r2SCAN calculations in GPAW 26.7.0 supply the minimum direct gaps for the 12 crystals that contain rubidium of this table. All structures come from an earlier relaxation with PBEsol. The column of mean atomic mass is taken from the formula of each crystal.

<table>
<tr><th>crystal</th><th>mean atomic mass (u)</th><th>minimum direct gap (eV)</th></tr>
<tr><td>CsRbGe2I6 (Pm)</td><td>113</td><td>2.57</td></tr>
<tr><td>Rb3I2Br (P4/mmm)</td><td>98</td><td>4.41</td></tr>
<tr><td>Rb2Pt3S4 (Fmmm)</td><td>98</td><td>1.77</td></tr>
<tr><td>CsRbICl (P4mm)</td><td>95</td><td>4.78</td></tr>
<tr><td>Rb2GaInSe4 (I-42m)</td><td>84</td><td>2.53</td></tr>
<tr><td>CsRbGa6 (Cm)</td><td>80</td><td>0.67</td></tr>
<tr><td>RbAgS (P4/nmm)</td><td>75</td><td>1.16</td></tr>
<tr><td>RbCaInP2 (P-4m2)</td><td>60</td><td>1.29</td></tr>
<tr><td>CsRbGe2Cl6 (Pm)</td><td>58</td><td>4.05</td></tr>
<tr><td>RbLuF4 (R-3m)</td><td>56</td><td>6.87</td></tr>
<tr><td>RbLiTa2O6 (Fm-3m)</td><td>55</td><td>2.66</td></tr>
<tr><td>Rb2TiCl6 (Fm-3m)</td><td>48</td><td>2.51</td></tr>
</table>

In this table, the minimum direct gap and the mean atomic mass show no clear relation. At 6.87 eV, the minimum direct gap of RbLuF4 is the largest in the table. That of CsRbGa6, at 0.67 eV, is the smallest. For CsRbGe2I6 and Rb2GaInSe4, the minimum direct gap is close, at 2.57 eV and 2.53 eV. The mean atomic mass, at 113 u and 84 u, is not.